Computed bulk modulus, transverse speed of sound and volume per atom of crystals of space group Fmm2

Here is a table of 10 crystals of space group Fmm2 with their bulk modulus, transverse speed of sound and volume per atom, all calculated with PET-OMat-S in UPET.

```
crystal       bulk modulus (GPa)  transverse speed of sound (km/s)  volume per atom (Å³)
GaAgHg2Se2S2                48.8                             1.620                26.312
MgZnCd2Se2S2                51.8                             2.121                25.581
Na3SbSe2S2                  16.8                             1.624                25.829
Sr7CaIn2Bi2                 21.8                             1.547                40.432
PtIr7                      321.0                             2.123                14.711
Ga2B2SbP3                   95.2                             3.594                17.523
Nb3W2Mo2                   219.9                             2.516                16.917
CoNi12PdPt2                199.9                             2.534                11.788
Mo10Si3Ge3                 216.5                             3.458                14.858
VPdPt                      205.6                             2.584                14.572
```

In most cases, a crystal whose bulk modulus is higher has a volume per atom that is smaller. Nb3W2Mo2 goes against this. Its bulk modulus is higher than that of CoNi12PdPt2 (219.9 GPa against 199.9 GPa), yet its volume per atom is larger (16.917 Å³ against 11.788 Å³). The 3 crystals that contain platinum have a mean volume per atom of 13.690 Å³, while the rest average 23.922 Å³. Of all the entries, Sr7CaIn2Bi2 comes out with the largest volume per atom (40.432 Å³) and CoNi12PdPt2 with the smallest (11.788 Å³).